**Calculated lattice parameter b and lattice parameter c of crystals of space group Pnma that contain palladium**

Using CP2K with PBE, we computed the lattice parameter b and lattice parameter c of 6 crystals of space group Pnma that contain palladium, and the table reports the results.

| crystal | b (Å) | c (Å) |
|---|---|---|
| ZnPd2 | 4.2150 | 7.846 |
| HfPdSi | 3.8866 | 7.605 |
| PdSi | 3.4964 | 6.162 |
| CoPdAs | 3.6949 | 6.936 |
| PdWSi | 3.6013 | 7.517 |
| PdGe | 3.5947 | 6.354 |

Crystals with a larger lattice parameter b tend to have a larger lattice parameter c as well, although the trend is not strict. CoPdAs runs against this trend. Its lattice parameter b is larger than that of PdWSi (3.6949 Å against 3.6013 Å), yet its lattice parameter c is smaller (6.936 Å against 7.517 Å). Among these crystals, ZnPd2 has the largest lattice parameter b, 4.2150 Å, and PdSi the smallest, 3.4964 Å.